For 15 crystals of space group R3m, the table gives the longitudinal speed of sound, elastic constant C13, elastic constant C12 and elastic constant C33 as Stillinger-Weber calculations in LAMMPS 22 Jul 2025 yield them.

| crystal | longitudinal speed of sound (km/s) | C13 (GPa) | C12 (GPa) | C33 (GPa) |
|---|---|---|---|---|
| Zn4CdTeS4 | 5.6 | 62 | 80 | 132.86 |
| ZnHgS2 | 4.5 | 64 | 66 | 130.11 |
| Zn2TeS | 5.4 | 58 | 86 | 123.06 |
| Zn7Se5S2 | 4.8 | 52 | 54 | 121.90 |
| Cd2Hg5S7 | 3.9 | 44 | 47 | 112.04 |
| ZnS | 5.2 | 63 | 65 | 111.80 |
| Cd3Hg2Se3S2 | 3.8 | 35 | 38 | 101.76 |
| Hg2SeS | 3.3 | 42 | 46 | 93.58 |
| Cd5Te2Se2S | 3.8 | 30 | 31 | 92.33 |
| Hg5Se4S | 3.2 | 39 | 42 | 86.34 |
| ZnTe | 3.7 | 36 | 38 | 81.80 |
| ZnCd3Te3Se | 3.7 | 30 | 34 | 79.61 |
| Cd6Hg2Te6SeS | 3.4 | 30 | 32 | 78.98 |
| Zn4HgTe5 | 3.5 | 34 | 38 | 76.10 |
| HgZnTe2 | 3.2 | 33 | 38 | 69.32 |

Of the crystals in the table, 8 contain mercury. Their mean longitudinal speed of sound is 3.6 km/s, against 4.6 km/s for the remainder. The table shows a tendency for the elastic constant C33 to increase along with the longitudinal speed of sound. Compare ZnCd3Te3Se with Hg2SeS: the longitudinal speed of sound of ZnCd3Te3Se, 3.7 km/s, exceeds that of Hg2SeS, 3.3 km/s, yet the elastic constant C33 of ZnCd3Te3Se, 79.61 GPa, is lower than the 93.58 GPa of Hg2SeS. We also find the reverse behaviour for Zn4HgTe5 and Hg5Se4S: the longitudinal speed of sound of Zn4HgTe5 (3.5 km/s) is higher than that of Hg5Se4S (3.2 km/s), but the elastic constant C33 of Zn4HgTe5 (76.10 GPa) is lower than that of Hg5Se4S (86.34 GPa).